Using PBE in Quantum ESPRESSO, distance to the site's neighbours and change in volume per atom were calculated for 8 point defects in crystals that contain rhenium, and the table gives the results.

| crystal | crystal structure | defect | mean distance to neighbours (Å) | change in volume (%) |
|---|---|---|---|---|
| Re2MoO9 | Cmmm | Br-doped, cell of 24 atoms | 2.27 | 5.994 |
| BaReO3 | cubic perovskite | P-doped, cell of 40 atoms | 2.14 | 2.872 |
| Li2IrReO6 | R-3 | 25% Zn | 1.93 | 1.981 |
| ReO3 | P6_322 | 25% Nb, +1.5% biaxial strain in the (0001) plane | 1.98 | 1.658 |
| Ba2MgReO6 | Fm-3m | 16.7% N | 2.07 | 1.349 |
| Ru3Re | P6_3/mmc | Cd-doped, cell of 24 atoms | 2.77 | 1.271 |
| ReWO6 | P4/mmm | Ta-doped, cell of 32 atoms | 1.96 | 0.996 |
| Sr2CoReO6 | I4/m | 10% Y | 2.74 | −0.457 |

Comparing the change in volume per atom with the distance to the site's neighbours row by row gives no clear pattern. The change in volume per atom is largest for Br-doped Re2MoO9 (5.994 %) and smallest for Sr2CoReO6 with 10% Y (−0.457 %).